Calculated values: density and minimum optical phonon frequency of crystals that contain silicon

All values in the table were calculated with GFN1-xTB in tblite and give the density and minimum optical phonon frequency of 13 crystals that contain silicon.

| crystal | density (g/cm³) | min. optical phonon at Γ (cm⁻¹) |
|---|---|---|
| SiGe2Sn3 (Cm) | 5.3 | 22.0 |
| Si4Ge2PbC3 (P3m1) | 5.2 | 29.6 |
| Si4PbC5 (P3m1) | 5.1 | 80.1 |
| SiGe4Sn (P3m1) | 4.8 | 35.6 |
| Si5PbC6 (Cm) | 4.8 | 102.1 |
| Si3Ge5Sn2 (C2) | 4.6 | 56.2 |
| NbSi4Ge6Sn (C222) | 4.5 | -64.3 |
| SiSn (wurtzite) | 4.4 | 25.2 |
| Si7GeSn4 (Pm) | 4.1 | 14.0 |
| Si10GeSn5 (P2) | 4.0 | 30.6 |
| Si2Sn (Imm2) | 3.9 | 41.4 |
| Si3Ge (R3m) | 2.9 | 79.4 |
| Si9Sn (R3m) | 2.7 | 41.7 |

Among these crystals, SiGe2Sn3 has the highest density, at 5.3 g/cm³, and Si9Sn the lowest density, at 2.7 g/cm³. For these crystals, minimum optical phonon frequency and density are not clearly related. The mean density is 5.0 g/cm³ for the 3 crystals that contain lead and 4.1 g/cm³ for the others. Nearly equal minimum optical phonon frequency does not imply similar density: Si4PbC5 and Si3Ge have 80.1 cm⁻¹ and 79.4 cm⁻¹, but 5.1 g/cm³ and 2.9 g/cm³.

Negative frequencies in the table denote imaginary modes, indicating that the structure is not stable in this form.